## The ionisation energy, electron affinity and band gap of films that contain aluminium

This table brings together 8 films that contain aluminium and their ionisation energy, electron affinity and band gap. The numbers come from rSCAN calculations run in VASP 6.6.1. Before these calculations, all structures were relaxed with PBE.

```
crystal,crystal structure,film,ionisation energy (eV),electron affinity (eV),band gap (eV)
AlGa2SbAs2(11-20),P3m1,10.4 Å,5.152,4.176,1.0
Al2InAs2P(100),Imm2,8.2 Å,5.629,4.110,1.5
AlAs(110),–,"10 Å, As at the surface",5.659,4.550,1.1
AlGa2P2N(010),Cm,7.3 Å,5.843,3.800,2.0
Al3PN2(110),Cmc2_1,15.1 Å,5.965,3.145,2.8
AlP(11-20),wurtzite,11.7 Å,6.094,3.907,2.2
Al5As3P2(11-20),R3m,4.0 Å,6.108,3.732,2.4
TaAlO4(110),I4_1md,9.2 Å,8.412,4.918,3.5
```

Looking down the band gap column, the largest value belongs to TaAlO4(110) (3.5 eV) and the smallest to AlGa2SbAs2(11-20) (1.0 eV). As a rule of thumb, the ionisation energy tends to be higher where the band gap is larger. There are exceptions. Not all crystals follow this pattern. The band gap is larger for Al2InAs2P(100) (1.5 eV) than for AlAs(110) (1.1 eV), whereas the ionisation energy of Al2InAs2P(100) (5.629 eV) is lower than that of AlAs(110) (5.659 eV). On average, the band gap is 1.5 eV for the 4 crystals that contain arsenic and 2.6 eV for the rest.